The numbers below are calculated, not measured. They give change in volume per atom and gap between filled and empty levels for 14 point defects in crystals that contain oxygen, from r2SCAN runs in the unnamed plane-wave code.

```
crystal       crystal structure                      defect  change in volume (%)  gap between filled and empty levels (eV)
Sc2Ge2O7                   C2/m  Sn-doped, cell of 33 atoms                  1.94                                      4.69
Ga4GeO8                    C2/m  Se-doped, cell of 39 atoms                  2.06                                      2.54
BaTiO3                     P4mm                      25% Sr                 −2.07                                      2.24
SrTiO3                   I4/mcm  Pd-doped, cell of 40 atoms                  0.07                                      1.48
ZrSiO4                 I4_1/amd  Ta-doped, cell of 48 atoms                 −0.39                                      1.04
BiVO4                    I4_1/a                    3.12% Cl                  3.40                                      0.95
Y2Si2O7                    C2/m  Fe-doped, cell of 33 atoms                  1.66                                      0.70
CsPH2O4                  P2_1/m  Ge-doped, cell of 32 atoms                  6.45                                      0.38
ZnO                    wurtzite  Au-doped, cell of 36 atoms                  1.58                                      0.26
Ga3InCu4O8                 P2/m  Si-doped, cell of 32 atoms                 −0.34                                      0.00
MgZn2O3                    Pmm2                    12.5% Ag                  2.52                                      0.00
Na2La2Si3O10             I4/mmm                       10% F                  1.01                                      0.00
Y2O3                      P-3m1  Cd-doped, cell of 45 atoms                  0.52                                      0.00
GeSn3O8                    C2/m  Sb-doped, cell of 48 atoms                  0.96                                      0.00
```

There is no clear trend between gap between filled and empty levels and change in volume per atom in these crystals.